Calculated band gaps of crystals of space group I-4m2 that contain carbon

The band gaps of 6 crystals of space group I-4m2 that contain carbon were obtained from WC calculations run in GPAW, and the results are tabulated here. The calculations used structures previously relaxed with r2SCAN. No calculation was needed for the mean atomic mass, which followed from the formula.

| crystal | mean atomic mass (u) | band gap (eV) |
|---|---|---|
| Si5C | 25 | 0.0 |
| Si2GeSnC2 | 45 | 0.0 |
| Y2H2C | 38 | 0.5 |
| Lu2H2C | 73 | 0.6 |
| In2H2C | 49 | 0.6 |
| Sc2H2C | 21 | 0.9 |

The mean atomic mass and the band gap appeared unrelated across the table.